Using VASP 6.6.1 with LDA, the band gap, formation energy and mean nearest-neighbour distance were calculated for 7 crystals of space group Pnma, and the results are collected in the table below. The mean atomic mass does not come from the calculations, since it is fixed by the chemical formula.

| crystal | mean atomic mass (u) | band gap (eV) | formation energy (eV/atom) | mean nearest-neighbour distance (Å) |
|---|---|---|---|---|
| ZrSi | 59.7 | 0.00 | −1.024 | 2.576 |
| HfSnS3 | 78.7 | 0.67 | −1.251 | 2.518 |
| CsPbCl3 | 89.3 | 3.02 | −1.680 | 2.902 |
| MnIrSi | 91.7 | 0.00 | −0.400 | 2.386 |
| IrSi | 110.2 | 0.00 | −0.724 | 2.406 |
| CsPbBr3 | 116.0 | 2.62 | −1.559 | 3.047 |
| CsPbI3 | 144.2 | 2.26 | −1.337 | 3.253 |

In most cases, a crystal with a higher formation energy has a smaller band gap. If the table is split, the 3 crystals that contain lead give a mean band gap of 2.63 eV, and the remaining crystals give 0.17 eV. For CsPbCl3 3.02 eV, CsPbBr3 2.62 eV, CsPbI3 2.26 eV, where only one element is replaced by the next one down its group, the band gap goes down with each step.